Data on crystals of space group C2: effective electron mass, density and lattice parameter c

The values in this table are calculated effective electron mass, density and lattice parameter c for 7 crystals of space group C2, obtained with HISS as implemented in the unnamed code. No calculation is needed for the mean atomic mass, which follows from the formula.

\begin{tabular}{lrrrr}
\hline
crystal & electron mass (mₑ) & density (g/cm³) & mean atomic mass (u) & c (Å) \\
\hline
Li2Al2SeS3 & 0.402 & 2.5 & 30.4 & 5.657 \\
Al2Cu2SeS3 & 0.319 & 3.8 & 44.5 & 5.408 \\
Cd2Ge2AsP3 & 0.110 & 4.9 & 67.2 & 5.798 \\
Al2Au2SeS3 & 0.286 & 6.0 & 77.9 & 5.711 \\
Cd2Ge2As3P & 0.072 & 5.4 & 78.2 & 5.870 \\
Ga2CuAgTe2S2 & 0.176 & 5.4 & 78.8 & 5.765 \\
Al2GaInB2Sb6 & 0.142 & 5.3 & 82.6 & 5.831 \\
\hline
\end{tabular}

Across the table, the lattice parameter c tends to be smaller in crystals whose effective electron mass is larger. The tendency does not hold for Li2Al2SeS3 and Al2Cu2SeS3. Although the effective electron mass of Li2Al2SeS3, 0.402 mₑ, is larger than that of Al2Cu2SeS3, 0.319 mₑ, its lattice parameter c of 5.657 Å is larger than the 5.408 Å of Al2Cu2SeS3. Of the crystals, 3 contain selenium. Their mean effective electron mass is 0.336 mₑ, compared with 0.125 mₑ for the remainder. At 0.402 mₑ, the effective electron mass of Li2Al2SeS3 is the largest in the table. The smallest is that of Cd2Ge2As3P, at 0.072 mₑ.